**On the maximum zone-centre phonon frequency without LO shift, density of states near the Fermi level and minimum optical phonon frequency of crystals that contain hafnium**

The following table holds calculated maximum zone-centre phonon frequency without LO shift, density of states near the Fermi level and minimum optical phonon frequency for 6 crystals that contain hafnium. The calculations used r2SCAN and were run in VASP.

```
crystal               max. phonon at Γ, no LO shift (cm⁻¹)  DOS within 0.2 eV of the Fermi level (states/eV per atom)  min. optical phonon at Γ (cm⁻¹)
HfBe2 (P6/mmm)                                       633.1                                                        0.5                           376.05
Hf2Pd (antifluorite)                                 151.6                                                        1.3                           135.17
Hf2CN (P-3m1)                                        720.0                                                        0.3                           135.09
HfWC (P3m1)                                          650.9                                                        0.2                           118.03
LuZrHf2 (Pmm2)                                       155.6                                                        0.7                            75.25
HfMoN2 (P4/mmm)                                      485.6                                                        0.6                          −144.32
```

The density of states near the Fermi level and the maximum zone-centre phonon frequency without LO shift mostly move in opposite directions: crystals with a higher density of states near the Fermi level usually show a lower maximum zone-centre phonon frequency without LO shift. Hf2CN and HfWC go against this tendency: Hf2CN has the higher density of states near the Fermi level of the two (0.3 states/eV per atom against 0.2 states/eV per atom), yet its maximum zone-centre phonon frequency without LO shift, 720.0 cm⁻¹, is higher than that of HfWC, 650.9 cm⁻¹. Of the crystals in the table, Hf2Pd has the highest density of states near the Fermi level, 1.3 states/eV per atom, and HfWC the lowest density of states near the Fermi level, 0.2 states/eV per atom. Frequencies listed with a minus sign are imaginary. A structure with an imaginary mode is not stable in this form.